**A table of density, mean nearest-neighbour distance and formation energy for crystals of space group P3m1**

For 13 crystals of space group P3m1, the density, mean nearest-neighbour distance and formation energy were calculated with PBE, using CP2K. The results are gathered in the table below. The column with the mean atomic mass is not calculated. Its values follow from the formula of each crystal.

```json
[
  {"crystal": "HfTi2SnO8", "mean atomic mass (u)": 43, "density (g/cm³)": 2.6, "mean nearest-neighbour distance (Å)": 1.8359, "formation energy (eV/atom)": -2.617},
  {"crystal": "Ti3SnO8", "mean atomic mass (u)": 33, "density (g/cm³)": 2.1, "mean nearest-neighbour distance (Å)": 1.8216, "formation energy (eV/atom)": -2.523},
  {"crystal": "Hf2NbCN2", "mean atomic mass (u)": 82, "density (g/cm³)": 11.7, "mean nearest-neighbour distance (Å)": 2.2202, "formation energy (eV/atom)": -1.462},
  {"crystal": "HfWN2", "mean atomic mass (u)": 98, "density (g/cm³)": 12.3, "mean nearest-neighbour distance (Å)": 2.0065, "formation energy (eV/atom)": -0.753},
  {"crystal": "YGa7P8", "mean atomic mass (u)": 52, "density (g/cm³)": 3.9, "mean nearest-neighbour distance (Å)": 2.4138, "formation energy (eV/atom)": -0.489},
  {"crystal": "TaVWC3", "mean atomic mass (u)": 75, "density (g/cm³)": 12.2, "mean nearest-neighbour distance (Å)": 2.1556, "formation energy (eV/atom)": -0.356},
  {"crystal": "ZnHg2SeS2", "mean atomic mass (u)": 102, "density (g/cm³)": 6.5, "mean nearest-neighbour distance (Å)": 2.5253, "formation energy (eV/atom)": -0.342},
  {"crystal": "Ga8P3N5", "mean atomic mass (u)": 45, "density (g/cm³)": 5.0, "mean nearest-neighbour distance (Å)": 2.0744, "formation energy (eV/atom)": -0.259},
  {"crystal": "Ga2InBN4", "mean atomic mass (u)": 40, "density (g/cm³)": 5.8, "mean nearest-neighbour distance (Å)": 1.8452, "formation energy (eV/atom)": -0.120},
  {"crystal": "NiRhRu2", "mean atomic mass (u)": 91, "density (g/cm³)": 11.3, "mean nearest-neighbour distance (Å)": 2.5930, "formation energy (eV/atom)": 0.036},
  {"crystal": "HgGeAsN", "mean atomic mass (u)": 91, "density (g/cm³)": 7.2, "mean nearest-neighbour distance (Å)": 2.1386, "formation energy (eV/atom)": 0.410},
  {"crystal": "Si5Pb3C4", "mean atomic mass (u)": 68, "density (g/cm³)": 6.3, "mean nearest-neighbour distance (Å)": 2.0873, "formation energy (eV/atom)": 0.762},
  {"crystal": "Si7Sn3C2", "mean atomic mass (u)": 48, "density (g/cm³)": 3.7, "mean nearest-neighbour distance (Å)": 2.2712, "formation energy (eV/atom)": 0.832}
]
```

Of all the crystals listed, HfWN2 has the highest density, at 12.3 g/cm³. The lowest density belongs to Ti3SnO8, at 2.1 g/cm³. Crystals with a higher density tend to have a higher mean atomic mass as well. An exception is TaVWC3. Its density (12.2 g/cm³) is higher than that of ZnHg2SeS2 (6.5 g/cm³), while its mean atomic mass (75 u) is lower than that of ZnHg2SeS2 (102 u). ZnHg2SeS2 is less dense than TaVWC3 even though its atoms are heavier. The explanation lies in the volume per atom, which is 25.99 Å³ for ZnHg2SeS2 and 10.21 Å³ for TaVWC3. Density is the mean atomic mass divided by this volume, so the extra room more than offsets the extra mass. The tendency does not hold for Ga2InBN4 and Si7Sn3C2 either. Of the two, Ga2InBN4 has the higher density, 5.8 g/cm³ against 3.7 g/cm³ for Si7Sn3C2, while its mean atomic mass, 40 u, is lower than the 48 u found for Si7Sn3C2. Although the atoms of Si7Sn3C2 are heavier, it is the less dense of the two. They take up more room, 21.68 Å³ per atom against 11.48 Å³ for Ga2InBN4, and since density is the mean atomic mass divided by the volume per atom, this explains the difference.